# Crystals of space group C2/m, with computed density and formation energy

The following values of density and formation energy were computed for 13 crystals of space group C2/m. All calculations were performed with LDA in Quantum ESPRESSO 7.5.

| crystal | density (g/cm³) | formation energy (eV/atom) |
|---|---|---|
| BaMg2SbAs | 4.5 | -0.89 |
| YSc5N6 | 4.8 | -2.26 |
| ScInBN3 | 5.0 | -0.61 |
| YScN2 | 5.4 | -2.15 |
| HfTi5N6 | 7.3 | -2.18 |
| Ti4ZnPt | 8.3 | -0.45 |
| Mo6C5 | 8.8 | -0.04 |
| Zr4ZnPt | 9.1 | -0.46 |
| Nb4ZnPt | 10.7 | -0.11 |
| Co4Ru3 | 11.4 | 0.15 |
| Ag3Au | 13.4 | -0.03 |
| NbW2Mo3 | 13.4 | -0.06 |
| Hf4ZnPt | 14.7 | -0.49 |

- The highest formation energy in the table is found for Co4Ru3, at 0.15 eV/atom, and the lowest formation energy for YSc5N6, at -2.26 eV/atom.
- A tendency can be seen in the table: where the formation energy is higher, the density is usually higher too.
- If Mo6C5 is compared with Hf4ZnPt, the tendency is seen to be reversed. The formation energy of Mo6C5 (-0.04 eV/atom) is higher than that of Hf4ZnPt (-0.49 eV/atom), whereas its density (8.8 g/cm³) is lower than that of Hf4ZnPt (14.7 g/cm³).
- For the 4 crystals that contain nitrogen, the formation energy averages -1.80 eV/atom. The remaining crystals average -0.26 eV/atom.

LDA usually gives volumes slightly smaller than measured, and so densities slightly too high.